What follows is a table of 11 films with (10-10) faces with their work function, maximum atomic spin moment, density of states near the Fermi level and mean nearest-neighbour distance, each value calculated with PBEsol in the unnamed plane-wave code.

| crystal | crystal structure | film | work function (eV) | max. spin moment of an atom (μB) | DOS within 0.2 eV of the Fermi level (states/eV per atom) | mean nearest-neighbour distance (Å) |
|---|---|---|---|---|---|---|
| Ni(10-10) | hcp | 4.2 Å | 5.124 | 0.8 | 1.996 | 2.385 |
| NiPd(10-10) | R-3m | 4.6 Å | 5.038 | 0.9 | 1.671 | 2.427 |
| CrFe2(10-10) | P-3m1 | 6.9 Å | 4.601 | 2.3 | 1.290 | 2.348 |
| ZrMn2(10-10) | P6_3/mmc | 12.6 Å | 3.616 | 3.0 | 1.289 | 2.542 |
| MnFe2(10-10) | P-3m1 | 6.8 Å | 4.179 | 3.0 | 1.246 | 2.341 |
| FeCo8Ni3(10-10) | P-31m | 11.1 Å | 4.565 | 2.4 | 1.173 | 2.393 |
| MgCo2(10-10) | P6_3/mmc | 12.3 Å | 3.839 | 1.6 | 1.055 | 2.447 |
| Mn2P(10-10) | P-62m | 5.2 Å | 4.411 | 2.5 | 0.817 | 2.268 |
| CdCoO2(10-10) | R-3m | 4.4 Å | 4.631 | 2.0 | 0.614 | 1.966 |
| Zr2MoN3(10-10) | – | 8 Å, Mo at the surface | 3.883 | 0.3 | 0.555 | 2.176 |
| CrAg2O2(10-10) | P-3m1 | 10.1 Å | 4.500 | 2.4 | 0.309 | 2.036 |

The density of states near the Fermi level ranges from 0.309 states/eV per atom for CrAg2O2(10-10) up to 1.996 states/eV per atom for Ni(10-10). The density of states near the Fermi level follows the mean nearest-neighbour distance fairly well, in the sense that crystals whose mean nearest-neighbour distance is larger mostly have a higher density of states near the Fermi level too. MgCo2(10-10) and CrFe2(10-10) go against the trend. With a mean nearest-neighbour distance of 2.447 Å, MgCo2(10-10) lies above CrFe2(10-10) at 2.348 Å, while its density of states near the Fermi level is lower, at 1.055 states/eV per atom against 1.290 states/eV per atom.